# Results for crystals that contain fluorine: transverse speed of sound, elastic constant C11 and shear modulus

Using PBE+U in SIESTA 5.4.2, we calculate the transverse speed of sound, elastic constant C11 and shear modulus for each of 6 crystals that contain fluorine. The table shows the values.

```
crystal                    transverse speed of sound (km/s)  C11 (GPa)  shear modulus (GPa)
CsCdF3 (cubic perovskite)                              2.32      116.9                29.25
CsCaF3 (cubic perovskite)                              2.58      104.4                27.09
CsMnF3 (cubic perovskite)                              2.64      114.9                33.84
CsMgF3 (cubic perovskite)                              2.87      106.3                38.51
ZrZnF6 (Fm-3m)                                         3.03      201.0                30.91
HfNF (half-Heusler)                                    3.05      474.0                93.88
```

Of all entries, HfNF shows the highest transverse speed of sound (3.05 km/s) and CsCdF3 the lowest transverse speed of sound (2.32 km/s). As a tendency, the table pairs a higher shear modulus with a higher transverse speed of sound. CsCdF3 and CsCaF3 go against this tendency: CsCdF3 has the higher shear modulus (29.25 GPa against 27.09 GPa), yet its transverse speed of sound is lower, 2.32 km/s against 2.58 km/s.